This table holds calculated density of states near the Fermi level, mean nearest-neighbour distance and density for 11 crystals that contain tantalum. The calculations used PBEsol as implemented in the unnamed plane-wave code.

```
crystal    structure  DOS within 0.2 eV of the Fermi level (states/eV per atom)  mean nearest-neighbour distance (Å)  density (g/cm³)
TaAu2         I4/mmm                                                        0.7                                 2.81             18.7
Ta2W3CN4        Amm2                                                        0.3                                 2.19             15.8
Ta3Mo2          R-3m                                                        0.7                                 2.74             14.7
TaAlCoPt        P4mm                                                        0.6                                 2.53             14.0
TaRu2Sn      Heusler                                                        1.1                                 2.74             13.2
HfTaNbRu3       P4mm                                                        0.8                                 2.71             13.2
Ta2VN3         P-62m                                                        0.2                                 1.99             11.8
TaAs           P-62m                                                        0.4                                 2.51             10.9
ZrTaCu2        P-6m2                                                        0.6                                 2.76             10.5
TaAl4W        P4/mmm                                                        0.8                                 2.70              8.4
TaNbO4          Cmmm                                                        0.5                                 2.01              8.0
```

Ta2VN3 sits at the bottom in mean nearest-neighbour distance with 1.99 Å. TaAu2 sits at the top with 2.81 Å. A higher density of states near the Fermi level mostly goes with a larger mean nearest-neighbour distance in this table. Compare TaAl4W and ZrTaCu2: density of states near the Fermi level 0.8 states/eV per atom against 0.6 states/eV per atom, mean nearest-neighbour distance 2.70 Å against 2.76 Å. Despite the higher density of states near the Fermi level, TaAl4W has the smaller mean nearest-neighbour distance. TaRu2Sn compared with TaAu2 is an exception too. Although the density of states near the Fermi level of TaRu2Sn is higher (1.1 states/eV per atom against 0.7 states/eV per atom), its mean nearest-neighbour distance is smaller: 2.74 Å against 2.81 Å.